Table of minimum direct gaps for crystals that contain oxygen

This entry lists 18 crystals that contain oxygen together with their minimum direct gaps, which I obtained from WC calculations in GPAW. Before these calculations I relaxed the structures with r2SCAN. Unlike the other columns, the mean atomic mass needs no calculation, since the formula fixes it.

```
crystal           structure  mean atomic mass (u)  minimum direct gap (eV)
LuBiO4                 C2/c                  74.7                    0.694
YBiO4                  C2/c                  60.3                    0.947
LiTlO2             I4_1/amd                  60.8                    1.384
TiWO5                Pmn2_1                  44.5                    1.624
HfTiPb2O6            P4/mmm                  73.7                    1.631
MgZnO2                   Cm                  30.4                    1.894
TiSnPb2O6             Fm-3m                  67.7                    2.529
KTaO3      cubic perovskite                  53.6                    2.719
HfSiSn2O8               R3m                  47.7                    2.759
Ba2TiSnO6            P4/mmm                  53.7                    2.862
AlBiO3                  R3c                  56.8                    2.914
HfTiO4               Pmc2_1                  48.4                    3.072
InPO4                P3_121                  35.0                    3.244
Mg3ZnO4              P4/mmm                  25.3                    3.585
Zr2SiGeO8                Cm                  34.3                    3.666
KScZr2O6               Amm2                  36.2                    3.686
ZrO2               P4_2/nmc                  41.1                    3.920
AlPO4                C222_1                  20.3                    5.794
```

The largest minimum direct gap here belongs to AlPO4, at 5.794 eV. At the other end is LuBiO4, with 0.694 eV. Crystals with a larger minimum direct gap mostly have a lower mean atomic mass, though not without exceptions. Compare HfTiO4 with MgZnO2: the first has the larger minimum direct gap (3.072 eV against 1.894 eV) and still the higher mean atomic mass (48.4 u against 30.4 u). For the 3 entries that contain bismuth, the mean minimum direct gap comes to 1.518 eV, compared with 2.958 eV for all others. The minimum direct gap hardly differs between TiWO5 (1.624 eV) and HfTiPb2O6 (1.631 eV), while the mean atomic mass does, 44.5 u against 73.7 u.